## Point defects in crystals that contain copper: distance to the site's neighbours and change in volume per atom

For 17 point defects in crystals that contain copper, we calculated the distance to the site's neighbours and change in volume per atom with PET-OMat-S as implemented in UPET.

```
crystal    crystal structure                                                              defect  mean distance to neighbours (Å)  change in volume (%)
Cu3PSe4               Pmn2_1                                          Pd-doped, cell of 32 atoms                           2.5091                  0.75
CuBC4N4                P-43m                                           P-doped, cell of 40 atoms                           1.5408                  2.62
Cu2O                   Pn-3m                                                            3.12% Be                           1.5228                 -1.46
Cu                       fcc                                                            12.5% Ag                           2.6122                  6.97
Co2Cu                   P2/m                                                              25% Pd                           2.5596                  3.15
MgCuSi                 P-62m                                                            11.1% Mn                           2.9165                 -2.40
CrCuSnS4                Imma                                          Ga-doped, cell of 28 atoms                           2.4761                 -1.95
AlNiCu2                 P2/m                   12.5% Au, +3.6% biaxial strain in the (010) plane                           2.6666                  2.25
Al5NiCu                  R3m                                          Zn-doped, cell of 28 atoms                           2.8213                 -0.11
CuAuSn2                 P3m1                                                            5.56% In                           2.8146                 -0.19
SmCu4Ag                F-43m                                          Pb-doped, cell of 24 atoms                           3.0849                  1.83
CuRhO2                  R-3m                                          Zn-doped, cell of 28 atoms                           1.9298                  0.84
AlGaCu2O4              P-3m1                                          Mn-doped, cell of 32 atoms                           1.9250                  0.99
CuBi               NiAs type                                          Mg-doped, cell of 32 atoms                           2.8099                 -1.17
CuInS2                 I-42d                                          Zn-doped, cell of 32 atoms                           2.3761                 -1.67
Al3CuPt                 P3m1  Fe-doped, +2% biaxial strain in the (0001) plane, cell of 45 atoms                           2.5968                 -0.43
CuO                 P4_2/mmc                                                            6.25% Ag                           2.2025                  2.12
```

Of all crystals listed, Cu with 12.5% Ag has the largest change in volume per atom (6.97 %), while MgCuSi with 11.1% Mn has the smallest change in volume per atom (-2.40 %). In this table, the change in volume per atom and the distance to the site's neighbours show no clear relation.